# Calculated mean nearest-neighbour distance, density of states near the Fermi level and formation energy of crystals that contain silicon

The table below gives the mean nearest-neighbour distance, density of states near the Fermi level and formation energy of 11 crystals that contain silicon. I calculated all values with PBEsol in VASP 6.6.1.

| crystal | structure | mean nearest-neighbour distance (Å) | DOS within 0.2 eV of the Fermi level (states/eV per atom) | formation energy (eV/atom) |
|---|---|---|---|---|
| TiMoSi | half-Heusler | 2.5583 | 0.84 | 0.2859 |
| NiIrSi | half-Heusler | 2.3772 | 0.81 | -0.0179 |
| Ru3Si2 | P-6m2 | 2.4123 | 1.02 | -0.1431 |
| NaLaSi4 | Pmmm | 2.6049 | 0.53 | -0.2591 |
| NbW2Si3Ge3 | I4mm | 2.6507 | 0.25 | -0.2971 |
| ZrTa3Si4 | Pmmm | 2.6137 | 0.39 | -0.3653 |
| ZrTa3Si3Ge | Pm | 2.5223 | 0.53 | -0.5089 |
| ZrHfSiGe | Pmmm | 2.7252 | 0.43 | -0.5936 |
| LaMnSi2 | Cmcm | 2.5384 | 0.44 | -0.6544 |
| Zr2SiC | R-3m | 2.4257 | 0.35 | -0.7916 |
| HfSiS4 | Cmmm | 2.3423 | 0.12 | -0.9353 |

The table shows a general trend of higher densities of states near the Fermi level in crystals with higher formation energies. NbW2Si3Ge3 does not fit this tendency: its formation energy is higher than that of LaMnSi2 (-0.2971 eV/atom against -0.6544 eV/atom), yet its density of states near the Fermi level is lower (0.25 states/eV per atom against 0.44 states/eV per atom). At 0.2859 eV/atom, the formation energy of TiMoSi is the highest in the set. The lowest formation energy belongs to HfSiS4, with -0.9353 eV/atom.